This table lists the mean nearest-neighbour distance and surface energy of 10 films that contain titanium. All values were calculated with PET-MAD-S 1.6 in UPET 0.3.1.

```
crystal,crystal structure,film,mean nearest-neighbour distance (Å),surface energy (J/m²)
TiMoSi2(100),Pmn2_1,3.9 Å,2.4967,1.979
Ti2SiGe(010),C2/m,3.6 Å,2.5542,1.633
ZrTiSi2(100),Pmn2_1,5.6 Å,2.4919,1.971
Ti2InC(11-20),P6_3/mmc,4.7 Å,2.2589,2.321
TiNbO4(100),Cmmm,10.0 Å,1.9212,0.972
Zr2Ti2NbN5(100),C2/m,9.1 Å,2.0777,2.794
TiCuGe(100),Cmcm,3.8 Å,2.5374,1.767
Ti2CN(11-20),R-3m,7.6 Å,2.0484,3.585
ZrTiN(100),Cmmm,3.5 Å,2.1274,2.174
ScTi2N3(010),Immm,6.4 Å,2.0932,1.471
```

Start with the extremes. Ti2SiGe(010) has the largest mean nearest-neighbour distance in the table, at 2.5542 Å. TiNbO4(100) has the smallest, at 1.9212 Å. Now compare surface energy and mean nearest-neighbour distance. In this table there is no clear relation between them.